### Table of density of states near the Fermi level and Fermi velocity for crystals of three elements

This table gives density of states near the Fermi level and Fermi velocity for 15 crystals of three elements. None of these values are measured. They come from PBEsol calculations carried out in Elk. Structural relaxation was done beforehand with PBE. No calculation was needed for the mean atomic mass, since it follows from the formula.

| crystal | mean atomic mass (u) | DOS within 0.2 eV of the Fermi level (states/eV per atom) | mean Fermi velocity (×10⁵ m/s) |
|---|---|---|---|
| Hg2SeS (R-3m) | 128.05 | 0.518 | 5.1 |
| TaAgRu2 (Heusler) | 122.74 | 1.374 | 2.9 |
| MgPtSb (half-Heusler) | 113.72 | 0.428 | 7.7 |
| MgAuSn (half-Heusler) | 113.33 | 0.350 | 9.8 |
| ZnSnTe2 (P4/mmm) | 109.82 | 0.597 | 7.1 |
| YAlAu (half-Heusler) | 104.29 | 1.461 | 2.0 |
| ZrTaC (P3m1) | 94.73 | 1.013 | 2.8 |
| ScInAg2 (Heusler) | 93.88 | 0.410 | 6.1 |
| TiWN2 (R-3m) | 64.93 | 0.538 | 5.9 |
| Al2NiRu (Heusler) | 53.43 | 0.414 | 4.4 |
| Ti2SiGe (Pmmm) | 49.11 | 0.621 | 3.4 |
| NbVC2 (R-3m) | 41.97 | 0.442 | 4.8 |
| ZrVC2 (R-3m) | 41.55 | 0.455 | 3.9 |
| Li2AlIn (Heusler) | 38.92 | 0.304 | 11.4 |
| ScVC2 (R-3m) | 29.98 | 0.223 | 4.0 |

Of all the crystals listed, YAlAu has the highest density of states near the Fermi level, at 1.461 states/eV per atom. The lowest value belongs to ScVC2, at 0.223 states/eV per atom. Crystals with a higher density of states near the Fermi level mostly have a lower Fermi velocity, though this is a tendency and not a strict rule. Compare ZnSnTe2 with ScVC2. Although ZnSnTe2 has the higher density of states near the Fermi level (0.597 states/eV per atom versus 0.223 states/eV per atom), its Fermi velocity of 7.1 ×10⁵ m/s is higher than the 4.0 ×10⁵ m/s of ScVC2.